# Results for point defects in crystals that contain sulfur: maximum gap near the Fermi level and distance to the site's neighbours

The table below lists the maximum gap near the Fermi level and distance to the site's neighbours of 10 point defects in crystals that contain sulfur. All values were calculated with PBEsol in GPAW.

| crystal | crystal structure | defect | max. gap near the Fermi level (eV) | mean distance to neighbours (Å) |
|---|---|---|---|---|
| MoSeS | – | 25% Bi, sheet | 0.271 | 2.71 |
| SiPbS3 | R3c | 12.5% Bi | 1.402 | 2.57 |
| La2SO2 | P-3m1 | Y-doped, cell of 30 atoms | 2.949 | 2.27 |
| Pb2TeS | R-3m | Se-doped, cell of 28 atoms | 0.337 | 3.05 |
| Al2CS | R3m | Sb-doped, cell of 28 atoms | 0.986 | 2.54 |
| ZnS | P6_3mc | Li-doped, cell of 36 atoms | 2.090 | 2.37 |
| SnS2 | Fd-3m | Se-doped, cell of 24 atoms | 0.914 | 2.68 |
| Zn2TeS | R3m | Bi-doped, cell of 28 atoms | 0.229 | 2.60 |
| Ga2CdS4 | I-4 | 25% Si | 1.714 | 2.18 |
| Cd4Hg2SeS5 | P3m1 | Al-doped, cell of 36 atoms | 0.431 | 2.38 |

The largest maximum gap near the Fermi level in the table belongs to Y-doped La2SO2, with 2.949 eV. The smallest maximum gap near the Fermi level is that of Bi-doped Zn2TeS, with 0.229 eV. The maximum gap near the Fermi level and the distance to the site's neighbours vary largely in opposite directions: a larger maximum gap near the Fermi level usually coincides with a smaller distance to the site's neighbours. One deviation concerns SiPbS3 with 12.5% Bi and Al-doped Cd4Hg2SeS5. The maximum gap near the Fermi level is larger for SiPbS3 with 12.5% Bi, at 1.402 eV against 0.431 eV, but the distance to the site's neighbours of SiPbS3 with 12.5% Bi, 2.57 Å, is larger than that of Al-doped Cd4Hg2SeS5, 2.38 Å. In the comparison of Se-doped Pb2TeS with Bi-doped Zn2TeS, the expected relation is again not observed: Se-doped Pb2TeS shows the larger maximum gap near the Fermi level (0.337 eV versus 0.229 eV), and yet its distance to the site's neighbours of 3.05 Å is larger than the value of 2.60 Å for Bi-doped Zn2TeS.